Poisson's ratio, elastic constant C44, elastic constant C33 and minimum direct gap for a set of crystals that contain antimony

We start with a table of 9 crystals that contain antimony. Its columns show the Poisson's ratio, elastic constant C44, elastic constant C33 and minimum direct gap, each calculated with VASP at the PBE level.

| crystal | Poisson's ratio | C44 (GPa) | C33 (GPa) | minimum direct gap (eV) |
|---|---|---|---|---|
| K2Sn2SbP (P3m1) | 0.2462 | 13.4 | 34.91 | 0.2 |
| Al2GaInSb4 (P-4m2) | 0.2571 | 32.6 | 69.21 | 0.3 |
| SrIn2SbP (P6_3mc) | 0.2448 | 23.1 | 73.59 | 0.4 |
| Al4SbAs2P (P3m1) | 0.2615 | 29.5 | 136.94 | 0.4 |
| Sr4Sb2O (I4/mmm) | 0.2263 | 23.9 | 72.33 | 1.1 |
| K2Ca2SbAs (P4mm) | 0.2828 | 6.6 | 32.61 | 1.4 |
| B6Sb (R-3m) | 0.1711 | 130.8 | 301.73 | 2.3 |
| PbSb2O6 (P-31m) | 0.2985 | 35.3 | 97.09 | 2.4 |
| TlSbO3 (R-3) | 0.2526 | 3.6 | 4.20 | 2.5 |

The highest elastic constant C33 in this table is that of B6Sb, 301.73 GPa, while the lowest is that of TlSbO3, 4.20 GPa. There is a tendency here: the higher the elastic constant C33, the higher the elastic constant C44. It does not hold for every pair. Compare SrIn2SbP with Al2GaInSb4. Although SrIn2SbP has the higher elastic constant C33 of the two (73.59 GPa and 69.21 GPa), its elastic constant C44 of 23.1 GPa is lower than the 32.6 GPa of Al2GaInSb4.